## Results for crystals of space group I4/m that contain oxygen: minimum optical phonon frequency and maximum zone-centre phonon frequency without LO shift

The following values of minimum optical phonon frequency and maximum zone-centre phonon frequency without LO shift were obtained from MACE-MPA-0 calculations in MACE 0.3.16 for 9 crystals of space group I4/m that contain oxygen. The column of mean atomic mass requires no calculation, as it is determined by the formula.

| crystal | mean atomic mass (u) | min. optical phonon at Γ (cm⁻¹) | max. phonon at Γ, no LO shift (cm⁻¹) |
|---|---|---|---|
| HfGe2SnO6 | 53.85 | -244.4 | 780.91 |
| Ca2TaSbO6 | 47.89 | -183.1 | 770.79 |
| TaInPb2O6 | 80.62 | -79.4 | 750.50 |
| HfSnPb2O6 | 80.76 | -78.8 | 722.20 |
| ZnCd4O5 | 59.50 | -74.4 | 404.03 |
| Sr2ZrNbO6 | 45.54 | -72.8 | 661.61 |
| Sr2HfTaO6 | 63.07 | -44.8 | 694.65 |
| Sr2RuGeO6 | 44.49 | 27.6 | 673.31 |
| Mg4ZnO5 | 24.26 | 179.3 | 491.64 |

Of all crystals listed, HfGe2SnO6 has the highest maximum zone-centre phonon frequency without LO shift (780.91 cm⁻¹), while ZnCd4O5 has the lowest (404.03 cm⁻¹). On the whole, a higher minimum optical phonon frequency goes together with a lower maximum zone-centre phonon frequency without LO shift in this table. The tendency does not hold for every pair. For Sr2RuGeO6, the minimum optical phonon frequency is higher than for ZnCd4O5 (27.6 cm⁻¹ and -74.4 cm⁻¹), but the maximum zone-centre phonon frequency without LO shift is higher (673.31 cm⁻¹ and 404.03 cm⁻¹). The 3 crystals that contain tantalum have a mean maximum zone-centre phonon frequency without LO shift of 738.65 cm⁻¹, while the others have a mean of 622.28 cm⁻¹.

Where the table gives a negative phonon frequency, the frequency is in fact imaginary. This means the structure cannot be regarded as stable in this form. It should be borne in mind that such calculations do not establish whether every one of these crystals can be made. Some are known only on paper.